This table holds minimum direct gap, electron affinity and ionisation energy for 11 films with (001) faces that contain oxygen. The calculations used PBEsol as implemented in GPAW.

```
crystal         crystal structure                    film  minimum direct gap (eV)  electron affinity (eV)  ionisation energy (eV)
HfGeO4(001)                I4_1/a                   7.9 Å                    3.779                   4.037                     7.6
GeO2(001)                    Pbcn                   7.2 Å                    2.046                   5.419                     7.5
SnO2(001)                    Pa-3                   5.1 Å                    1.231                   6.154                     7.4
ZnSiO3(001)                  C2/m                   5.5 Å                    2.474                   4.626                     7.1
Ti5S2O8(001)                    –  12 Å, S at the surface                    0.906                   5.995                     6.9
Zr3S2O4(001)                    –   8 Å, S at the surface                    1.628                   5.243                     6.7
ZrO2(001)                P4_2/mnm                   6.5 Å                    4.017                   2.560                     6.5
Sc2SnS2O3(001)                  –  10 Å, S at the surface                    0.758                   5.766                     6.4
Hf2Sn3O10(001)                  –  8 Å, Hf at the surface                    1.690                   3.434                     5.1
KSbO2(001)                   C2/c                   6.9 Å                    1.938                   2.608                     4.5
Sr2TiO4(001)               I4/mmm                  12.5 Å                    2.125                   2.087                     4.1
```

Crystals with a larger electron affinity mostly have a smaller minimum direct gap. ZnSiO3(001) and KSbO2(001) break the trend. With 4.626 eV, the electron affinity of ZnSiO3(001) is larger than the 2.608 eV of KSbO2(001). The minimum direct gap of ZnSiO3(001) is larger, though: 2.474 eV against 1.938 eV. This also happens for HfGeO4(001) and Sr2TiO4(001). HfGeO4(001) has the larger electron affinity, 4.037 eV compared with 2.087 eV. Still, the minimum direct gap of HfGeO4(001) is larger, 3.779 eV compared with 2.125 eV. The minimum direct gap is largest for ZrO2(001), with 4.017 eV, and smallest for Sc2SnS2O3(001), with 0.758 eV.